Computed band gap and mean nearest-neighbour distance of crystals of space group P4mm that contain oxygen

The following 10 crystals of space group P4mm that contain oxygen were calculated with r2SCAN in VASP 6.6.1. The table gives their band gap and mean nearest-neighbour distance.

```
crystal     band gap (eV)  mean nearest-neighbour distance (Å)
TiSnO3              1.222                                1.954
NaTiO3              0.000                                1.960
MgZrO3              2.849                                2.010
AgNbO3              1.836                                2.069
BaZrTiSnO6          1.478                                2.079
KNbO3               1.980                                2.094
ZnPbO2              1.806                                2.097
ZrSnO3              1.618                                2.097
HfPbO3              2.700                                2.138
BaSnO2              1.133                                2.324
```

In this set, the band gap does not follow the mean nearest-neighbour distance in any clear way. Of the crystals in the table, MgZrO3 has the largest band gap, at 2.849 eV, and NaTiO3 has the smallest band gap, at 0.000 eV.